# Computed mean nearest-neighbour distance and band gap for crystals of space group I-42d that contain nitrogen

For 10 crystals of space group I-42d that contain nitrogen, we calculated the mean nearest-neighbour distance and band gap with r2SCAN, using VASP 6.6.1. The results are collected in the table below. We include the mean atomic mass for reference. It is obtained from the formula, not computed.

\begin{tabular}{lrrr}
\hline
crystal & mean nearest-neighbour distance (Å) & band gap (eV) & mean atomic mass (u) \\
\hline
ScInN2 & 2.123 & 2.2 & 46.95 \\
ZnCN2 & 1.414 & 3.9 & 26.35 \\
Ge2SiN4 & 1.770 & 3.1 & 32.77 \\
MgHfN2 & 2.068 & 2.9 & 57.70 \\
MgSnN2 & 2.080 & 1.5 & 42.76 \\
GaInN2 & 2.011 & 0.8 & 53.14 \\
InBN2 & 1.755 & 2.2 & 38.41 \\
InAlN2 & 1.964 & 1.8 & 42.45 \\
CuSbN2 & 2.043 & 0.0 & 53.33 \\
LiPN2 & 1.749 & 4.4 & 16.48 \\
\hline
\end{tabular}

- The mean nearest-neighbour distance is largest for ScInN2 (2.123 Å) and smallest for ZnCN2 (1.414 Å).
- Broadly, where the mean nearest-neighbour distance is larger, the mean atomic mass is higher too.
- ScInN2 and MgHfN2 run against this pattern. ScInN2 has the larger mean nearest-neighbour distance (2.123 Å vs. 2.068 Å), and still its mean atomic mass, 46.95 u, is lower than the 57.70 u found for MgHfN2.
- Another case runs against the tendency as well. Although the mean nearest-neighbour distance of MgSnN2 (2.080 Å) is larger than that of GaInN2 (2.011 Å), the mean atomic mass of MgSnN2 is lower than that of GaInN2, with 42.76 u against 53.14 u.